## Calculated shear modulus, maximum zone-centre phonon frequency without LO shift and mean nearest-neighbour distance of crystals of space group P3m1

The calculations covered 15 crystals of space group P3m1. They were done in VASP with r2SCAN. The table records the shear modulus, maximum zone-centre phonon frequency without LO shift and mean nearest-neighbour distance for each.

```
crystal,shear modulus (GPa),"max. phonon at Γ, no LO shift (cm⁻¹)",mean nearest-neighbour distance (Å)
MgHg2Te2S,13,352.36,2.65
Si3C,75,747.20,2.03
AlIn2Sb3,25,313.84,2.75
AlBN2,147,1023.06,1.64
HfWSi,34,434.53,2.54
Cd2SeS,16,290.55,2.58
Al3SbAs2,40,372.17,2.49
Al2InSb3,29,323.04,2.70
InAlSb2,27,308.84,2.72
AlIn2AsP2,37,382.27,2.48
AlGaInSb3,28,318.48,2.69
Cd2TeSe,14,173.52,2.71
Hg4TeSe2S,13,240.88,2.66
HgPb2TeS2,8,228.64,2.75
AlGaBi2,25,289.98,2.76
```

The shear modulus was highest for AlBN2 (147 GPa) and lowest for HgPb2TeS2 (8 GPa). We saw a tendency in the table. Where the maximum zone-centre phonon frequency without LO shift was higher, the shear modulus was mostly higher too. An exception appeared with MgHg2Te2S. Its maximum zone-centre phonon frequency without LO shift of 352.36 cm⁻¹ exceeded the 308.84 cm⁻¹ of InAlSb2. Its shear modulus of 13 GPa was nonetheless lower than that of InAlSb2, which was 27 GPa. Likewise, HfWSi did not follow the pattern when set against Al3SbAs2. Its maximum zone-centre phonon frequency without LO shift was higher: 434.53 cm⁻¹ compared with 372.17 cm⁻¹. Its shear modulus was nevertheless lower: 34 GPa compared with 40 GPa. The mean shear modulus was 12 GPa for the 4 crystals that contain tellurium. It was 44 GPa for all other crystals.

Not all of these crystals are known to be makeable. Some exist only as calculations.